The values in the table below are the effective hole mass, band gap and effective electron mass of 6 crystals of space group R-3m, calculated with LDA using FLEUR MaX-R8.1. The geometries come from an earlier relaxation with PBE, not from these calculations. I included the mean atomic mass, though it comes from the formula alone and not from the calculations.

\begin{tabular}{lrrrr}
\hline
crystal & hole mass (mₑ) & band gap (eV) & mean atomic mass (u) & electron mass (mₑ) \\
\hline
LiAsO2 & 0.995 & 1.0 & 28.5 & 0.41 \\
LiBiO2 & 1.127 & 1.1 & 62.0 & 0.37 \\
NaLuS2 & 0.474 & 2.1 & 65.5 & 0.51 \\
NaBiO2 & 2.563 & 0.9 & 66.0 & 0.34 \\
KBiO2 & 2.589 & 0.9 & 70.0 & 0.34 \\
Ba2TeO & 0.466 & 1.0 & 104.6 & 0.43 \\
\hline
\end{tabular}

The effective electron mass follows the band gap fairly well, in the sense that crystals whose band gap is larger mostly have a larger effective electron mass too. An example that does not follow the pattern is LiBiO2, whose band gap of 1.1 eV exceeds the 1.0 eV of Ba2TeO, while the effective electron mass of LiBiO2 (0.37 mₑ) is smaller than that of Ba2TeO (0.43 mₑ). Averaged over the 3 crystals that contain bismuth, the band gap is 1.0 eV, compared with 1.4 eV for the rest.